Crystals that contain niobium compared by density of states near the Fermi level and Fermi velocity

Using WC in FLEUR, we computed the density of states near the Fermi level and Fermi velocity of 12 crystals that contain niobium. The table summarizes what came out. The structures used here were first relaxed with PBE. The tabulated values were then calculated on those fixed structures. The mean atomic mass follows from the formula, so it does not depend on the method used.

| crystal | mean atomic mass (u) | DOS within 0.2 eV of the Fermi level (states/eV per atom) | mean Fermi velocity (×10⁵ m/s) |
|---|---|---|---|
| NbCrCN (P3m1) | 43 | 0.23 | 2.588 |
| NbN (wurtzite) | 53 | 0.29 | 3.240 |
| NbRu (CsCl type) | 97 | 1.59 | 3.080 |
| NbW (Imma) | 138 | 0.61 | 6.692 |
| TaNbAsP (Imm2) | 95 | 0.18 | 3.371 |
| NbAlN2 (P3m1) | 37 | 0.44 | 3.080 |
| HfNbN2 (P3m1) | 75 | 0.70 | 2.751 |
| Nb2CN (R-3m) | 53 | 0.31 | 7.221 |
| TaNbN2 (P3m1) | 75 | 0.25 | 3.256 |
| NbWC2 (R-3m) | 75 | 0.42 | 6.903 |
| TiNbSiC (P4/mmm) | 45 | 0.45 | 4.821 |
| NbVN2 (P3m1) | 43 | 0.56 | 2.644 |

The density of states near the Fermi level spans a range from 0.18 states/eV per atom for TaNbAsP up to 1.59 states/eV per atom for NbRu. Comparing the mean atomic mass column with the density of states near the Fermi level column, we find no clear pattern between the two.